## The ionisation energy, electron affinity and band gap of films with (001) faces

The table below holds the ionisation energy, electron affinity and band gap of 8 films with (001) faces, obtained from LDA calculations performed in SIESTA 5.4.2. Prior relaxation of the structures used PBE.

```
crystal       crystal structure              film  ionisation energy (eV)  electron affinity (eV)  band gap (eV)
RuP4(001)                   P-1            11.7 Å                   5.167                    4.98          0.189
YNbO4(001)                 P2/c             8.0 Å                   7.360                    3.90          3.461
ZrSiO4(001)              I4_1/a             5.3 Å                   7.621                    3.70          3.920
SrMoO4(001)              I4_1/a             9.1 Å                   7.194                    3.68          3.518
SiGe4(001)                 C2/m  11.0 Å, H-capped                   4.813                    3.66          1.149
CdAs(001)                  Pbca             4.1 Å                   4.739                    3.57          1.170
Sc2InN3(001)               Immm            19.4 Å                   3.738                    3.25          0.490
ZrSO(001)                 P2_13             8.6 Å                   5.140                    3.23          1.910
```

A higher ionisation energy mostly goes with a larger band gap. Compared with CdAs(001), RuP4(001) has a higher ionisation energy, 5.167 eV against 4.739 eV, and nevertheless a smaller band gap, 0.189 eV against 1.170 eV. The 4 crystals that contain oxygen have a mean band gap of 3.202 eV, the others one of 0.749 eV. The largest band gap belongs to ZrSiO4(001) (3.920 eV), the smallest to RuP4(001) (0.189 eV). RuP4(001) (ionisation energy 5.167 eV, band gap 0.189 eV) and ZrSO(001) (ionisation energy 5.140 eV, band gap 1.910 eV) match in ionisation energy but not in band gap.